### Crystals of space group R-3m: volume per atom and elastic constant C11

The table below lists the volume per atom and elastic constant C11 of 12 crystals of space group R-3m. All values were calculated with LDA in SIESTA. LDA usually gives volumes slightly smaller than measured ones, and so densities that are slightly too high.

```
crystal     volume per atom (Å³)  C11 (GPa)
LiAgH2                     8.816        128
SiC                       10.822        482
Al4NiRhMo2                13.386        266
AlAu                      16.232        130
Zn3CdCl8                  20.774         83
MgPbSe2                   24.121        102
MgBr2                     25.075         64
CaPbSe2                   26.539         97
CaAs2C                    28.120         35
Sn2TeSe                   28.422         98
SrPbSe2                   28.739         90
Bi2Te2Se                  31.508         85
```

Crystals with a higher elastic constant C11 mostly have a smaller volume per atom, although this is a tendency and not a strict rule. Sn2TeSe departs from this tendency: its elastic constant C11 is higher than that of Zn3CdCl8 (98 GPa against 83 GPa), yet its volume per atom is larger (28.422 Å³ against 20.774 Å³). Likewise, SrPbSe2 does not follow the pattern when it is compared with MgBr2. With 90 GPa for SrPbSe2 and 64 GPa for MgBr2, SrPbSe2 has the higher elastic constant C11, but its volume per atom is larger (28.739 Å³ against 25.075 Å³). Of the crystals in the table, SiC has the highest elastic constant C11, at 482 GPa, and CaAs2C has the lowest elastic constant C11, at 35 GPa.